The table below covers 15 films that contain carbon. Its columns give the ionisation energy and minimum direct gap. None of these values was measured. They come from PBE calculations in Quantum ESPRESSO.

```
crystal,crystal structure,film,ionisation energy (eV),minimum direct gap (eV)
CO2(001),P4_12_12,12.7 Å,9.152,5.78
Si2CN4(100),Aea2,13.8 Å,6.586,3.78
SrCO3(010),Pnma,10.3 Å,5.969,3.64
SiC(10-10),wurtzite,"5.4 Å, H-capped",5.061,3.48
Si5PbC6(10-10),P31m,9.6 Å,5.843,1.90
LiBC5(010),Amm2,7.6 Å,5.276,1.60
HfTiSi2C4(11-20),P3m1,6.5 Å,3.875,0.95
HfSiC2(11-20),R3m,8.3 Å,3.752,0.84
VGaC2(10-10),P6_3mc,5.7 Å,5.248,0.81
SiC3(11-20),R3m,5.7 Å,5.078,0.55
Al2Ga2C3(11-20),R-3m,5.0 Å,4.714,0.50
TiC(0001),P6_3/mmc,8.6 Å,4.462,0.45
SrCo2SeC(100),I4mm,3.6 Å,4.442,0.44
TiSiC2(10-10),P6_3mc,11.1 Å,3.214,0.30
Si3C(11-20),P3m1,3.4 Å,4.603,0.17
```

- The minimum direct gap spans a range from 0.17 eV for Si3C(11-20) to 5.78 eV for CO2(001).
- In most cases a larger minimum direct gap goes with a higher ionisation energy.
- HfTiSi2C4(11-20) and Al2Ga2C3(11-20) break the pattern. HfTiSi2C4(11-20) has the larger minimum direct gap, at 0.95 eV against 0.50 eV. Its ionisation energy, 3.875 eV, is lower than the 4.714 eV of Al2Ga2C3(11-20).
- Also look at HfSiC2(11-20) and Si3C(11-20). With 0.84 eV, HfSiC2(11-20) has a larger minimum direct gap than Si3C(11-20), which has 0.17 eV. The ionisation energy does not follow. It is 3.752 eV for HfSiC2(11-20) and 4.603 eV for Si3C(11-20). So the ionisation energy of HfSiC2(11-20) is lower.